Below are the volume per atom and maximum zone-centre phonon frequency without LO shift of 7 crystals of space group P6/mmm, all computed with PBE using CP2K 2026.2.

| crystal | volume per atom (Å³) | max. phonon at Γ, no LO shift (cm⁻¹) |
|---|---|---|
| TiB2 | 8.547 | 880.9 |
| HfB2 | 9.899 | 804.4 |
| ZrB2 | 10.341 | 755.4 |
| HfP2 | 16.120 | 271.1 |
| CdHg2 | 26.411 | 65.1 |
| In2Bi | 30.340 | 80.1 |
| Cs2Cd3P2Se | 56.017 | 408.8 |

Maximum zone-centre phonon frequency without LO shift and volume per atom mostly run opposite: a higher maximum zone-centre phonon frequency without LO shift usually comes with a smaller volume per atom. Cs2Cd3P2Se goes against this: its maximum zone-centre phonon frequency without LO shift is higher than that of CdHg2 (408.8 cm⁻¹ against 65.1 cm⁻¹), yet its volume per atom is larger (56.017 Å³ against 26.411 Å³).